This table gathers 6 magnesium-doped crystals and gives the distance to the site's neighbours and change in volume per atom of each, as PBEsol predicts them in the unnamed code.

| crystal | crystal structure | defect | mean distance to neighbours (Å) | change in volume (%) |
|---|---|---|---|---|
| Ti | hcp | Mg-doped, cell of 36 atoms | 2.90 | 0.5 |
| Au | fcc | Mg-doped, cell of 27 atoms | 2.86 | −0.1 |
| Pt | fcc | Mg-doped, cell of 27 atoms | 2.75 | −0.2 |
| AlNi | CsCl type | Mg-doped, cell of 32 atoms | 2.62 | 2.5 |
| Ga2In2AsN3 | R3m | Mg-doped, cell of 32 atoms | 2.10 | −1.7 |
| SiC | zinc blende | Mg-doped, cell of 54 atoms | 2.10 | 1.3 |

Knowing the distance to the site's neighbours of a crystal here tells us little about its change in volume per atom.